The table below lists the defect formation energy and gap between filled and empty levels of 10 point defects in crystals that contain sodium, all calculated with PBE in Quantum ESPRESSO 7.5.

| crystal | crystal structure | defect | defect formation energy (eV) | gap between filled and empty levels (eV) |
|---|---|---|---|---|
| NaMgAs | P4/nmm | As interstitial, −2.4% biaxial strain in the (001) plane, cell of 25 atoms | 1.98 | 0.00 |
| Na2MgSiO4 | Pc | O vacancy (site 2 of 4), cell of 31 atoms | 5.88 | 2.75 |
| Na2BrCl | R-3m | Na interstitial, cell of 29 atoms | 2.32 | 0.00 |
| NaSr2LaTi4O12 | P-42m | Ti vacancy, cell of 39 atoms | 14.48 | 0.00 |
| K2NaNb3O9 | P3m1 | Cu interstitial, cell of 31 atoms | 3.01 | 0.00 |
| NaLiI6O16 | P-4 | O vacancy (site 4 of 4), cell of 23 atoms | 1.69 | 1.20 |
| NaBiBr2F2 | P4mm | Br-on-Na antisite, +2% biaxial strain in the (001) plane, cell of 24 atoms | 5.26 | 0.44 |
| NaCrSe2 | R-3m | Li interstitial, cell of 29 atoms | 0.14 | 0.00 |
| NaTeH6O6F | R3 | H vacancy (site 1 of 2), cell of 29 atoms | 3.15 | 0.83 |
| NaSrIn3P4 | P-43m | P-on-In antisite, cell of 36 atoms | 2.05 | 0.04 |

If we take only the 5 crystals that contain oxygen, we find a mean gap between filled and empty levels of 0.96 eV, compared with 0.10 eV for all others. Knowing the defect formation energy of a crystal here tells us little about its gap between filled and empty levels. These are neutral defects. The energies assume that atoms are exchanged with the pure elements.